Values of band gap, volume per atom and formation energy were calculated for 12 crystals that contain strontium using MS1 in VASP 6.6.1 and are tabulated here. The column for mean atomic mass is derived from the formula of each crystal and involves no calculation.

<table>
<tr><th>crystal</th><th>band gap (eV)</th><th>volume per atom (Å³)</th><th>mean atomic mass (u)</th><th>formation energy (eV/atom)</th></tr>
<tr><td>SrGa2Ag3 (P6/mmm)</td><td>0.00</td><td>20.6</td><td>91.78</td><td>-0.309</td></tr>
<tr><td>SrGa2Ir3 (P6/mmm)</td><td>0.00</td><td>17.5</td><td>133.95</td><td>-0.446</td></tr>
<tr><td>SrGa2Au3 (P6/mmm)</td><td>0.00</td><td>20.2</td><td>136.33</td><td>-0.578</td></tr>
<tr><td>SrAg2Te2 (P-3m1)</td><td>1.10</td><td>29.1</td><td>111.71</td><td>-0.782</td></tr>
<tr><td>SrAg2Se2 (P-3m1)</td><td>0.87</td><td>24.9</td><td>92.26</td><td>-0.895</td></tr>
<tr><td>SrAg2S2 (P-3m1)</td><td>1.23</td><td>22.5</td><td>73.50</td><td>-0.910</td></tr>
<tr><td>SrGa2Pt3 (P6/mmm)</td><td>0.00</td><td>18.1</td><td>135.38</td><td>-0.927</td></tr>
<tr><td>Sr6Si2SO (C2/m)</td><td>1.07</td><td>30.1</td><td>62.99</td><td>-1.154</td></tr>
<tr><td>Sr3SiO (Imma)</td><td>0.60</td><td>26.1</td><td>61.39</td><td>-1.355</td></tr>
<tr><td>BaSrZn2O4 (Amm2)</td><td>2.49</td><td>14.9</td><td>52.46</td><td>-2.116</td></tr>
<tr><td>BaSrSb2O6 (Cm)</td><td>0.83</td><td>15.0</td><td>56.45</td><td>-2.121</td></tr>
<tr><td>SrZnO2 (Cmcm)</td><td>2.41</td><td>14.1</td><td>46.25</td><td>-2.144</td></tr>
</table>

The mean atomic mass mostly decreases as the band gap increases, with some exceptions. One exception is SrAg2Te2 compared with Sr3SiO. Its band gap of 1.10 eV exceeds the 0.60 eV of Sr3SiO, while its mean atomic mass of 111.71 u is higher than the 61.39 u of Sr3SiO.